# Density and mean nearest-neighbour distance of crystals of space group P6_3/mmc

What follows is a table of 7 crystals of space group P6_3/mmc together with their density and mean nearest-neighbour distance, each value calculated with WC in Quantum ESPRESSO.

```json
[
  {"crystal": "Pd", "density (g/cm³)": 12.00, "mean nearest-neighbour distance (Å)": 2.742},
  {"crystal": "C", "density (g/cm³)": 3.52, "mean nearest-neighbour distance (Å)": 1.540},
  {"crystal": "Na2Te", "density (g/cm³)": 3.48, "mean nearest-neighbour distance (Å)": 3.168},
  {"crystal": "Na2Se", "density (g/cm³)": 3.04, "mean nearest-neighbour distance (Å)": 2.956},
  {"crystal": "NaBC", "density (g/cm³)": 2.67, "mean nearest-neighbour distance (Å)": 1.961},
  {"crystal": "Si", "density (g/cm³)": 2.31, "mean nearest-neighbour distance (Å)": 2.354},
  {"crystal": "Na2S", "density (g/cm³)": 2.13, "mean nearest-neighbour distance (Å)": 2.834}
]
```

The highest density in this set belongs to Pd (12.00 g/cm³), and the lowest density belongs to Na2S (2.13 g/cm³). In this table, density and mean nearest-neighbour distance show no clear relation to each other. For C and Na2Te, the density is almost equal, at 3.52 g/cm³ and 3.48 g/cm³, whereas the mean nearest-neighbour distance is clearly different, at 1.540 Å and 3.168 Å. The series Na2S 2.13 g/cm³, Na2Se 3.04 g/cm³, Na2Te 3.48 g/cm³ differs in a single element that descends one group, and along it the density goes up each time. The 4 crystals that contain sodium have a mean density of 2.83 g/cm³, while the remaining crystals average 5.94 g/cm³.